**Calculated values: Young's modulus, formation energy and maximum zone-centre phonon frequency without LO shift of crystals of space group Cm**

This table gives calculated Young's modulus, formation energy and maximum zone-centre phonon frequency without LO shift for 16 crystals of space group Cm. The calculations used MACE-MPA-0+D3(BJ) and were run in MACE.

\begin{tabular}{lrrr}
\hline
crystal & Young's modulus (GPa) & formation energy (eV/atom) & max. phonon at Γ, no LO shift (cm⁻¹) \\
\hline
GaInAsN & 52 & -0.0630 & 517 \\
GeSnSb4Te8 & 43 & -0.1553 & 170 \\
Bi2Sb4Te9 & 46 & -0.1794 & 171 \\
AlIn7N8 & 148 & -0.2154 & 614 \\
Ga6SbAsP4 & 105 & -0.3369 & 370 \\
In6Te2Se3S & 32 & -0.4280 & 263 \\
Ga5In3TeSe7 & 47 & -0.5201 & 283 \\
GaIn2Se2S & 46 & -0.5456 & 283 \\
Al6GaP7 & 113 & -0.5585 & 452 \\
WMo2Se6 & 89 & -0.6635 & 329 \\
LiSbSe2 & 48 & -0.6772 & 201 \\
W3Se2S4 & 101 & -0.8202 & 412 \\
Mo3Se2S4 & 120 & -0.8899 & 452 \\
NbReWS6 & 78 & -0.8985 & 409 \\
W4MoS10 & 97 & -0.9655 & 458 \\
Ca4TeSe3 & 15 & -1.6615 & 210 \\
\hline
\end{tabular}

The highest formation energy belongs to GaInAsN (-0.0630 eV/atom), the lowest to Ca4TeSe3 (-1.6615 eV/atom). For the crystals listed, the formation energy varies without any clear dependence on the Young's modulus. Separating the 5 crystals that contain indium from the rest gives mean formation energy values of -0.3544 eV/atom and -0.7097 eV/atom respectively.